### Table of defect formation energy and maximum shift of a host atom, point defects in crystals that contain carbon

The table below lists defect formation energy and maximum shift of a host atom for 21 point defects in crystals that contain carbon, calculated with PET-OMAD-S in UPET 0.3.1.

| crystal | crystal structure | defect | defect formation energy (eV) | max. shift of a host atom (Å) |
|---|---|---|---|---|
| TiNbAlC | P-3m1 | Ti interstitial, cell of 33 atoms | 2.8 | 2.5 |
| TiTaC | Imma | Ta interstitial, cell of 25 atoms | 7.7 | 0.7 |
| Si3Ge3Sn2C2 | R3m | Sn vacancy (4-fold site), cell of 29 atoms | -0.8 | 0.6 |
| Nb2CN | P-3m1 | B interstitial, cell of 49 atoms | 2.2 | 0.4 |
| Si2GeC | R3m | C-on-Ge antisite, cell of 28 atoms | -0.8 | 0.3 |
| TiSiC2 | P3m1 | C-on-Si antisite (site 2 of 2), cell of 32 atoms | 4.3 | 0.3 |
| Hf4Al2CN | P-3m1 | B interstitial, cell of 33 atoms | 0.1 | 0.3 |
| WSiC2 | P3m1 | C vacancy (next to 4 W), cell of 31 atoms | 0.0 | 0.3 |
| TaSiC2 | R3m | Si-on-Ta antisite, cell of 28 atoms | 0.0 | 0.2 |
| Si3Ge3SnC | P3m1 | Ge-on-Sn antisite, cell of 32 atoms | 0.5 | 0.1 |
| Nb2SnC | P6_3/mmc | Nb vacancy, cell of 31 atoms | 2.7 | 0.1 |
| TaNbCN | P3m1 | C-on-N antisite (next to 3 Nb and 3 Ta), cell of 32 atoms | 1.2 | 0.1 |
| Zr2HfCN2 | Immm | N vacancy, cell of 29 atoms | 3.7 | 0.1 |
| Ti2C | Fd-3m | C interstitial, cell of 25 atoms | -2.0 | 0.1 |
| Hf5CN4 | R-3m | N vacancy (site 2 of 2), cell of 29 atoms | 3.6 | 0.1 |
| TaNb2WC2 | P3m1 | C vacancy (next to 3 Nb and 3 Ta), cell of 23 atoms | 2.6 | 0.0 |
| Si2GeSnC2 | P3m1 | Si-on-Ge antisite (site 2 of 2), cell of 36 atoms | -0.2 | 0.0 |
| Ti4C3N | Pm-3m | Ti vacancy (next to 6 C), cell of 31 atoms | 8.2 | 0.0 |
| MoC | WC type | C vacancy, cell of 35 atoms | 1.5 | 0.0 |
| ZrTiCN | R3m | N-on-C antisite, cell of 28 atoms | -2.0 | 0.0 |
| Ti2CN | R-3m | N-on-C antisite, cell of 32 atoms | -2.2 | 0.0 |

I see no consistent connection between maximum shift of a host atom and defect formation energy in these data. The highest defect formation energy in the table belongs to the Ti vacancy in Ti4C3N (8.2 eV), the lowest to the N-on-C antisite in Ti2CN (-2.2 eV).

Defect energies are for neutral defects, with atoms exchanged with the pure elements.